The band gap and electron affinity of films that contain silicon

The table lists the band gap and electron affinity of 6 films that contain silicon, calculated with PBE+D4 in VASP 6.6.1. The crystal structures were relaxed beforehand with PBEsol.

```
crystal          crystal structure              film  band gap (eV)  electron affinity (eV)
SiC(10-10)                wurtzite  13.3 Å, H-capped           2.60                     2.4
SrCaSi(010)                   Pnma             9.8 Å           0.33                     2.5
Si2N2O(110)                 Cmc2_1            14.1 Å           3.74                     3.0
SrAl2Si2(11-20)              P-3m1             8.4 Å           0.43                     3.2
CaAl2Si2(11-20)              P-3m1             8.3 Å           0.39                     3.5
SiO2(0001)                  P3_221             9.1 Å           3.74                     4.6
```

SiO2(0001) shows the largest electron affinity in the table (4.6 eV), while SiC(10-10) shows the smallest electron affinity (2.4 eV). Across the table, the band gap and the electron affinity vary without a recognizable connection.